Calculations with LDA, run in VASP, gave the ionisation energy and electron affinity of 11 films that contain tin, which are listed in the table. The calculations started from crystal structures that had been relaxed with PBE.

| crystal | crystal structure | film | ionisation energy (eV) | electron affinity (eV) |
|---|---|---|---|---|
| MgSn2O3(010) | P2_1/m | 8.0 Å | 4.939 | 3.542 |
| Ge3Sn(11-20) | R3m | 8.5 Å, H-capped | 4.626 | 4.075 |
| Lu3Zn2AuSn3(110) | – | 7 Å, Zn at the surface | 4.343 | 4.231 |
| SnPbTeS(11-20) | R3m | 11.0 Å | 4.718 | 4.242 |
| Ge2SnTe3(010) | Cm | 8.6 Å | 4.959 | 4.332 |
| GeSn(110) | zinc blende | 11.0 Å, H-capped | 4.612 | 4.389 |
| Ge4SnTe4S(010) | Cm | 6.3 Å | 5.159 | 4.523 |
| SnS(110) | Pnma | 3.8 Å | 5.479 | 4.545 |
| Sn3N4(0001) | P6_3/m | 3.5 Å | 6.359 | 5.271 |
| Cs2SnI6(111) | Fm-3m | 13.9 Å | 5.915 | 5.562 |
| GeSnF(110) | – | 9 Å, H-capped, F at the surface | 7.216 | 7.096 |

The electron affinity and the ionisation energy mostly rose together: crystals with a larger electron affinity generally showed a higher ionisation energy. Against this tendency, GeSn(110) had a larger electron affinity than MgSn2O3(010) (4.389 eV against 3.542 eV) but an ionisation energy that was lower (4.612 eV against 4.939 eV).